The following table gathers 7 crystals of space group F-43m, together with their formation energy and volume per atom as calculated at the PBE level in VASP. The mean atomic mass is included for comparison. It follows from the formula rather than from any calculation.

```
crystal     formation energy (eV/atom)  mean atomic mass (u)  volume per atom (Å³)
Pr4CdNi                         −0.238                 122.5                 28.89
Ho4CdNi                         −0.315                 138.5                 25.17
Cr4GaCuS8                       −0.701                  42.7                 17.73
V4Al13Ge4                       −0.161                  40.2                 16.85
YCu4Au                          −0.342                  90.0                 15.21
BaSrDySbO6                      −2.616                  60.5                 15.16
BaSrTiNbO6                      −2.953                  46.2                 13.37
```

The formation energy ranges from −2.953 eV/atom for BaSrTiNbO6 up to −0.161 eV/atom for V4Al13Ge4. There is a general tendency in the table for the volume per atom to increase as the formation energy increases. You can see an exception in V4Al13Ge4 and Ho4CdNi: V4Al13Ge4 has the higher formation energy of the two, −0.161 eV/atom compared with −0.315 eV/atom, and still its volume per atom (16.85 Å³) is smaller than that of Ho4CdNi (25.17 Å³).